### Calculated lattice parameter c, density, mean nearest-neighbour distance and band gap of crystals of space group Pmn2_1 that contain sulfur

This table gives the lattice parameter c, density, mean nearest-neighbour distance and band gap for 9 crystals of space group Pmn2_1 that contain sulfur. The values come from calculations with PBE, done in the unnamed plane-wave code.

```
crystal	c (Å)	density (g/cm³)	mean nearest-neighbour distance (Å)	band gap (eV)
CdSO4	4.898	4.418	1.6242	3.1
PbSO4	5.054	5.307	1.6641	4.1
AlCuS2	5.322	3.384	2.2392	0.3
ScCuS2	5.529	3.400	2.3444	0.4
CuInS2	5.561	4.576	2.3654	0.0
CuAgAs2S2	5.692	4.871	2.3255	0.0
Li2MgSiS4	6.289	1.969	2.2474	3.4
MgAu2SiS4	6.446	5.099	2.2436	1.8
Cu2HgSnS4	6.507	5.421	2.3728	0.0
```

Crystals with a larger band gap mostly have a smaller mean nearest-neighbour distance. There are exceptions. Li2MgSiS4 does not fit the pattern when set beside AlCuS2. Its band gap is larger (3.4 eV against 0.3 eV). Its mean nearest-neighbour distance is larger (2.2474 Å against 2.2392 Å). Among the crystals, 5 contain copper. Their mean band gap is 0.1 eV, against 3.1 eV for the rest.

Densities from PBE are usually slightly too low. This is because the volumes are slightly larger than measured.